Crystals of space group Cmce that contain fluorine, maximum atomic spin moment, lattice parameter a and formation energy

The numbers in this table are calculated, not measured: maximum atomic spin moment, lattice parameter a and formation energy for 15 crystals of space group Cmce that contain fluorine, from PBE+U runs in VASP. The mean atomic mass doesn't depend on the calculations at all. It follows from the formula.

| crystal | max. spin moment of an atom (μB) | a (Å) | formation energy (eV/atom) | mean atomic mass (u) |
|---|---|---|---|---|
| NiPd2F6 | 1.83 | 16.444 | −1.654 | 42.84 |
| Co2PdF6 | 2.78 | 15.473 | −1.978 | 37.59 |
| NiSn2F6 | 1.84 | 16.927 | −2.398 | 45.57 |
| NiPb2F6 | 1.84 | 17.131 | −2.514 | 65.23 |
| CoPb2F6 | 2.78 | 17.140 | −2.543 | 65.26 |
| KMnF5 | 2.95 | 11.407 | −2.721 | 27.00 |
| Sr2CoF6 | 2.79 | 16.853 | −3.581 | 38.68 |
| Ca2CoF6 | 2.80 | 16.156 | −3.592 | 28.12 |
| Eu2FeF6 | 6.74 | 17.037 | −3.596 | 52.64 |
| Ca2MnF6 | 4.65 | 14.946 | −3.646 | 27.68 |
| Ba2FeF6 | 3.77 | 16.321 | −3.657 | 49.39 |
| Sr2FeF6 | 3.78 | 16.959 | −3.664 | 38.34 |
| Ca2FeF6 | 3.79 | 16.345 | −3.670 | 27.78 |
| Sr2MnF6 | 4.65 | 15.998 | −3.728 | 38.24 |
| Ba2MnF6 | 4.66 | 17.903 | −3.758 | 49.29 |

Of all crystals in the table, NiPd2F6 has the highest formation energy (−1.654 eV/atom) and Ba2MnF6 the lowest formation energy (−3.758 eV/atom). In most cases the crystal with the higher formation energy has the smaller maximum atomic spin moment.

Not every pair follows it. For Eu2FeF6 the formation energy is −3.596 eV/atom and for Ca2FeF6 it is −3.670 eV/atom, but the maximum atomic spin moment of Eu2FeF6 (6.74 μB) is larger than that of Ca2FeF6 (3.79 μB). A close match in formation energy doesn't mean a close maximum atomic spin moment. Compare Sr2CoF6 (−3.581 eV/atom, 2.79 μB) with Eu2FeF6 (−3.596 eV/atom, 6.74 μB).